Computed work function and density of states near the Fermi level for films with (100) faces

The table lists the work function and density of states near the Fermi level of 18 films with (100) faces, calculated with PBEsol in Quantum ESPRESSO 7.5. The structures used here had been relaxed with PBE in a previous step.

| crystal | crystal structure | film | work function (eV) | DOS within 0.2 eV of the Fermi level (states/eV per atom) |
|---|---|---|---|---|
| LiTiO2(100) | I4_1/amd | 10.2 Å | 2.2 | 0.375 |
| Ba2PdO3(100) | Immm | 9.7 Å | 2.6 | 0.281 |
| TaV(100) | Cmmm | 9.6 Å | 3.8 | 1.105 |
| Ni2PbSb3(100) | – | 10 Å, Pb at the surface | 4.1 | 0.641 |
| ZrNiSi2(100) | Pmn2_1 | 7.7 Å | 4.1 | 0.359 |
| Ti2NiPt(100) | – | 9 Å, Ni at the surface | 4.1 | 1.267 |
| TiPt(100) | Pmma | 6.9 Å | 4.2 | 1.220 |
| AlAu(100) | – | 13 Å, Al at the surface | 4.4 | 0.273 |
| W3Mo2(100) | C2/m | 13.0 Å | 4.4 | 0.743 |
| TiAl4(100) | – | 11 Å, Al at the surface | 4.5 | 0.556 |
| NiSb2(100) | – | 10 Å, Sb at the surface | 4.5 | 0.353 |
| VReSi4(100) | C2/m | 3.9 Å | 4.5 | 1.391 |
| Ti2TeO3(100) | – | 9 Å, Te at the surface | 4.7 | 0.425 |
| NiGe(100) | Pnma | 10.8 Å | 4.7 | 0.463 |
| OsB2(100) | Pmmn | 8.7 Å | 5.1 | 0.255 |
| VO2(100) | – | 9 Å, O at the surface | 5.9 | 0.425 |
| TiIrO4(100) | I-4m2 | 7.7 Å | 5.9 | 0.349 |
| IrO2(100) | rutile | 11.4 Å | 6.2 | 0.829 |

In this set, LiTiO2(100) has the smallest work function, 2.2 eV, and IrO2(100) the largest, 6.2 eV. The work function does not follow the density of states near the Fermi level in any clear way here.